**Crystals that contain lithium: formation energy, Poisson's ratio and mean nearest-neighbour distance**

Here we collect the formation energy, Poisson's ratio and mean nearest-neighbour distance of 9 crystals that contain lithium. The values come from calculations with MACE-MPA-0, run in MACE 0.3.16.

<table>
<tr><th>crystal</th><th>structure</th><th>formation energy (eV/atom)</th><th>Poisson's ratio</th><th>mean nearest-neighbour distance (Å)</th></tr>
<tr><td>CsLiBi2O6</td><td>R3</td><td>-1.16</td><td>0.18</td><td>2.2055</td></tr>
<tr><td>Li9SbAs2</td><td>Immm</td><td>-0.66</td><td>0.21</td><td>2.6796</td></tr>
<tr><td>NaLiAl2O4</td><td>Pc</td><td>-2.77</td><td>0.23</td><td>1.8696</td></tr>
<tr><td>BaLi2GeSe4</td><td>I-42m</td><td>-1.15</td><td>0.28</td><td>2.5720</td></tr>
<tr><td>LiCuH2</td><td>I-42d</td><td>-0.23</td><td>0.29</td><td>1.7384</td></tr>
<tr><td>Li4ZnP2</td><td>R-3m</td><td>-0.56</td><td>0.31</td><td>2.4242</td></tr>
<tr><td>NaLiTa2Se6</td><td>Cmmm</td><td>-0.66</td><td>0.32</td><td>2.6438</td></tr>
<tr><td>LiNi3Cu3Ge</td><td>Amm2</td><td>-0.09</td><td>0.35</td><td>2.5155</td></tr>
<tr><td>Li4AlAgAu2</td><td>R-3m</td><td>-0.39</td><td>0.36</td><td>2.6566</td></tr>
</table>

There is a trend between the Poisson's ratio and the formation energy. Crystals with a higher Poisson's ratio mostly show a higher formation energy. NaLiTa2Se6 and LiCuH2 break the pattern. The Poisson's ratio is 0.32 for NaLiTa2Se6 and 0.29 for LiCuH2. The formation energy is -0.66 eV/atom for NaLiTa2Se6 and -0.23 eV/atom for LiCuH2, so that of NaLiTa2Se6 is lower. The Poisson's ratio ranges from 0.18 for CsLiBi2O6 to 0.36 for Li4AlAgAu2.